Crystals that contain indium: computed Young's modulus and density

For 13 crystals that contain indium, the Young's modulus and density given here come from PET-OMat-S+D3(BJ) calculations run in UPET.

| crystal | Young's modulus (GPa) | density (g/cm³) |
|---|---|---|
| Sc4AlInN6 (Cmmm) | 346.98 | 5.07 |
| Sc3In2N5 (C2/m) | 295.64 | 6.10 |
| GaIn2N3 (I-4m2) | 167.49 | 6.63 |
| AlGa2In2P5 (R3m) | 99.90 | 4.11 |
| AlGaIn2P4 (P-4m2) | 94.71 | 4.11 |
| In3AsP2 (Cc) | 74.27 | 5.02 |
| AlInBiP (R3m) | 65.32 | 5.53 |
| LaInSe3 (Pnma) | 52.53 | 6.25 |
| GaInSe3 (R3m) | 45.91 | 5.51 |
| In8Se5S3 (Cm) | 38.11 | 5.17 |
| AlGa2InTe4 (P3m1) | 37.49 | 5.26 |
| GaIn5Te2Se4 (Cm) | 37.36 | 5.54 |
| In6Te4Se3S2 (Cm) | 34.32 | 5.65 |

No clear link between density and Young's modulus appears among these crystals. Sc4AlInN6 and In3AsP2 nearly match in density, at 5.07 g/cm³ and 5.02 g/cm³, while their Young's moduli of 346.98 GPa and 74.27 GPa are well apart. For the 4 crystals that contain phosphorus, the mean density comes to 4.69 g/cm³, while the other crystals give 5.69 g/cm³. Calculations of this kind do not show whether all of these crystals can be made. Some of them exist only on paper.